Volume per atom and band gap across crystals of space group P-6m2

The table lists 8 crystals of space group P-6m2 with their volume per atom and band gap. I calculated all values with PBEsol in the unnamed plane-wave code.

| crystal | volume per atom (Å³) | band gap (eV) |
|---|---|---|
| Ca3Ge2 | 28.4 | 0.00 |
| Pt | 15.1 | 0.00 |
| TiSi | 14.7 | 0.00 |
| C | 5.6 | 3.62 |
| GaO | 13.6 | 1.27 |
| KCdCO3F | 13.9 | 1.92 |
| Ti3Al | 16.6 | 0.00 |
| SiGe | 21.3 | 0.28 |

On the whole, a larger volume per atom mostly comes with a smaller band gap here. SiGe and TiSi do not fit the tendency. With 21.3 Å³ against 14.7 Å³, SiGe has the larger volume per atom, while its band gap of 0.28 eV is larger than the 0.00 eV of TiSi.

With PBEsol, band gaps are usually underestimated relative to measurement.